The table lists the calculated Young's modulus, maximum zone-centre phonon frequency without LO shift and density of 16 crystals that contain niobium, obtained with PBEsol in VASP. The mean atomic mass is not computed but derived from the chemical formula.

| crystal | Young's modulus (GPa) | max. phonon at Γ, no LO shift (cm⁻¹) | mean atomic mass (u) | density (g/cm³) |
|---|---|---|---|---|
| NbAlO4 (C2/c) | 259.3 | 780.4 | 31 | 5.420 |
| NbMo2 (Fmmm) | 273.6 | 239.1 | 95 | 9.870 |
| Nb3Sb (Pm-3n) | 234.1 | 248.1 | 100 | 9.273 |
| NbPtSi (Pnma) | 248.4 | 430.0 | 105 | 11.689 |
| CsNbF6 (R-3) | 16.7 | 657.8 | 42 | 3.860 |
| TaNbMo2 (P2/m) | 216.6 | 242.6 | 116 | 11.843 |
| HfNbSi2 (P4/mmm) | 140.7 | 388.9 | 82 | 7.760 |
| NaNbS2 (P6_3/mmc) | 131.0 | 419.6 | 45 | 4.294 |
| Lu2NbAlO7 (Cm) | 123.1 | 927.9 | 53 | 6.238 |
| TaNbSi (P3m1) | 109.1 | 423.2 | 101 | 9.721 |
| Nb6BiSb (Pm-3) | 214.1 | 238.7 | 111 | 10.072 |
| TaNbB2 (Amm2) | 529.8 | 617.3 | 74 | 10.989 |
| Nb3V (Pmma) | 100.6 | 244.1 | 82 | 8.335 |
| HfNbNO3 (P2_1) | 289.2 | 776.8 | 56 | 8.397 |
| NbAl2SbO8 (Cm) | 199.8 | 934.0 | 33 | 4.644 |
| NbWMo2 (Cmmm) | 306.7 | 253.3 | 117 | 12.237 |

In the table, the highest maximum zone-centre phonon frequency without LO shift belongs to NbAl2SbO8 (934.0 cm⁻¹) and the lowest maximum zone-centre phonon frequency without LO shift to Nb6BiSb (238.7 cm⁻¹). In general, the mean atomic mass is lower for crystals whose maximum zone-centre phonon frequency without LO shift is higher.

Compared with Nb3V, NbPtSi has the higher maximum zone-centre phonon frequency without LO shift (430.0 cm⁻¹ against 244.1 cm⁻¹), yet its mean atomic mass is higher, at 105 u against 82 u. For NaNbS2 and TaNbSi, the maximum zone-centre phonon frequency without LO shift is almost the same (419.6 cm⁻¹, 423.2 cm⁻¹), while the mean atomic mass differs clearly (45 u, 101 u).